**Crystals that contain tellurium and their calculated density and elastic constant C33**

We consider 8 crystals that contain tellurium. Their density and elastic constant C33, given in the table, are results of r2SCAN calculations carried out in VASP.

```
crystal	density (g/cm³)	C33 (GPa)
Mg4TeS3 (P3m1)	2.66	89
Cd6TeS5 (P31m)	4.95	90
BeTe (wurtzite)	5.00	140
AlCuTe2 (I-42d)	5.24	78
MgHg2Te2Se (P3m1)	6.42	68
Cu2HgSiTe4 (I-42m)	6.42	71
AlAgHg2Te4 (I-42m)	6.57	54
HgPb2TeS2 (P3m1)	7.13	29
```

In most cases, the crystals whose elastic constant C33 is higher are those whose density is lower. One exception is BeTe. Its elastic constant C33 of 140 GPa exceeds the 89 GPa of Mg4TeS3, while its density, at 5.00 g/cm³, is higher than that of Mg4TeS3, at 2.66 g/cm³.